## Films with (110) faces: work function and density of states near the Fermi level

Calculated quantities: work function and density of states near the Fermi level. Set: 11 films with (110) faces. Method: PBEsol. Program: Quantum ESPRESSO. The geometries are those obtained from an earlier relaxation with PBE.

| crystal | crystal structure | film | work function (eV) | DOS within 0.2 eV of the Fermi level (states/eV per atom) |
|---|---|---|---|---|
| CoPt(110) | P4/mmm | 11.4 Å | 5.20 | 1.314 |
| InP(110) | rock salt | 3.9 Å | 4.72 | 0.287 |
| AlPt(110) | P2_13 | 10.4 Å | 4.66 | 0.366 |
| Nb(110) | – | 12 Å, Nb at the surface | 4.64 | 1.425 |
| NbAlCo2(110) | P4/mmm | 7.9 Å | 4.54 | 1.109 |
| HfTiSi4(110) | F222 | 8.5 Å | 4.17 | 0.596 |
| In(110) | bcc | 5.4 Å | 4.09 | 0.652 |
| NaBi(110) | P4/mmm | 7.3 Å | 3.81 | 0.915 |
| HfTiSi2(110) | P2_1/m | 15.1 Å | 3.44 | 0.576 |
| TiN(110) | rock salt | 9.0 Å | 3.16 | 0.396 |
| K(110) | bcc | 18.7 Å | 2.41 | 0.879 |

Sorting the entries by density of states near the Fermi level does not produce any recognizable order in work function. The largest work function in the table belongs to CoPt(110) (5.20 eV), the smallest to K(110) (2.41 eV).